Survey of formation energy, mean nearest-neighbour distance and maximum zone-centre phonon frequency without LO shift in crystals of space group I4/mmm

This table collects the formation energy, mean nearest-neighbour distance and maximum zone-centre phonon frequency without LO shift of 10 crystals of space group I4/mmm. The values come from PBEsol calculations carried out in the unnamed plane-wave code.

\begin{tabular}{lrrr}
\hline
crystal & formation energy (eV/atom) & mean nearest-neighbour distance (Å) & max. phonon at Γ, no LO shift (cm⁻¹) \\
\hline
Hf2Au & -0.45 & 2.94 & 167.3 \\
In3Te2S & -0.31 & 2.86 & 198.3 \\
Ti2AlCu & -0.26 & 2.73 & 374.8 \\
NbGe3 & 0.06 & 2.72 & 189.0 \\
AlPd7 & -0.34 & 2.70 & 252.7 \\
Al3W & -0.10 & 2.70 & 373.2 \\
ThNi2Ge2 & -0.76 & 2.52 & 258.4 \\
Zn3Sn2As2O2 & -0.51 & 2.38 & 483.9 \\
Hf2Nb2C3 & -0.69 & 2.20 & 705.5 \\
Ag2BC2 & 1.22 & 1.76 & 1463.4 \\
\hline
\end{tabular}

The mean nearest-neighbour distance and the maximum zone-centre phonon frequency without LO shift broadly move in opposite directions across the table. The trend does not hold for Ti2AlCu against AlPd7. Although Ti2AlCu has a larger mean nearest-neighbour distance, 2.73 Å compared with 2.70 Å, its maximum zone-centre phonon frequency without LO shift of 374.8 cm⁻¹ is higher than the 252.7 cm⁻¹ of AlPd7. Of all entries, Ag2BC2 has the highest maximum zone-centre phonon frequency without LO shift, at 1463.4 cm⁻¹. Hf2Au has the lowest, at 167.3 cm⁻¹.